Crystals of space group P-4m2 compared by elastic constant C44, longitudinal speed of sound and volume per atom

The 11 crystals of space group P-4m2 in this table are compared by elastic constant C44, longitudinal speed of sound and volume per atom. The calculations used SevenNet-0 and were run in SevenNet 0.13.0.

| crystal | C44 (GPa) | longitudinal speed of sound (km/s) | volume per atom (Å³) |
|---|---|---|---|
| CuSbTe2 | 2.15 | 2.9 | 33.07 |
| MgCdTe2 | 14.50 | 3.3 | 35.38 |
| GaInAs2 | 23.71 | 3.8 | 26.65 |
| MgCdSe2 | 22.45 | 3.9 | 28.40 |
| Ga2SbP | 21.47 | 4.0 | 24.75 |
| Zr2HfTiSe8 | 10.16 | 4.4 | 23.23 |
| MgCdS2 | 27.04 | 4.8 | 24.58 |
| ZnCdO2 | 40.68 | 5.0 | 14.58 |
| MgCdO2 | 45.16 | 5.4 | 14.55 |
| MgZnO2 | 69.14 | 6.6 | 12.38 |
| Si7C | 56.07 | 7.8 | 17.23 |

The longitudinal speed of sound ranges from 2.9 km/s for CuSbTe2 to 7.8 km/s for Si7C. Sorted by volume per atom, the crystals fall roughly into the reverse order by longitudinal speed of sound. A larger volume per atom usually comes with a lower longitudinal speed of sound. Si7C and MgCdO2 run against this tendency. Although the volume per atom of Si7C is larger, 17.23 Å³ as against 14.55 Å³, its longitudinal speed of sound (7.8 km/s) is higher than that of MgCdO2 (5.4 km/s). The 3 crystals that contain oxygen have a mean longitudinal speed of sound of 5.7 km/s. For the others the mean is 4.4 km/s.